### The shear modulus, lattice parameter a, Debye temperature and bulk modulus of crystals of space group R32 that contain nitrogen

Listed below are the shear modulus, lattice parameter a, Debye temperature and bulk modulus of 6 crystals of space group R32 that contain nitrogen, as calculated in MACE with MACE-MPA-0.

```
crystal  shear modulus (GPa)   a (Å)  elastic Debye temperature (K)  bulk modulus (GPa)
CrMo2N3                  163  4.8396                            694               353.9
TaMo2N3                  166  4.9733                            590               402.3
Ta2MoN3                  143  5.0770                            504               390.4
Ta2NbN3                  172  5.1504                            555               407.2
Ta3C2N                    98  5.2513                            393               313.1
Sc5BN6                    52  6.0407                            555               154.9
```

- Of the crystals in the table, Sc5BN6 has the largest lattice parameter a (6.0407 Å) and CrMo2N3 the smallest (4.8396 Å).
- As a general tendency, rather than a rule, the crystals with a higher Debye temperature are those with a smaller lattice parameter a.
- Sc5BN6 departs from this tendency: its Debye temperature is higher than that of Ta2MoN3 (555 K against 504 K), yet its lattice parameter a is larger (6.0407 Å against 5.0770 Å).